### Values of Fermi velocity and density of states near the Fermi level obtained for crystals of three elements

For 6 crystals of three elements, the Fermi velocity and density of states near the Fermi level were calculated with rVV10 using Quantum ESPRESSO 7.5, and the results are given in the following table. Before these calculations, the structures had been relaxed using PBE+D3(BJ). The mean atomic mass did not come from the calculations. It was obtained directly from the formula of each crystal.

```
crystal	mean atomic mass (u)	mean Fermi velocity (×10⁵ m/s)	DOS within 0.2 eV of the Fermi level (states/eV per atom)
HfTeSe (P3m1)	128	4.15	0.213
ReTeS (R3m)	115	4.20	0.599
SnTeSe (P3m1)	108	5.93	0.470
ZrTeSe (P3m1)	99	4.21	0.254
TiTeSe (P3m1)	85	3.83	0.414
SnSeS (R3m)	77	5.66	0.334
```

Knowing the Fermi velocity of a crystal in this table gave little indication of its density of states near the Fermi level. For HfTeSe and ReTeS, the Fermi velocity was close (4.15 ×10⁵ m/s and 4.20 ×10⁵ m/s), whereas the density of states near the Fermi level was not: 0.213 states/eV per atom for HfTeSe and 0.599 states/eV per atom for ReTeS.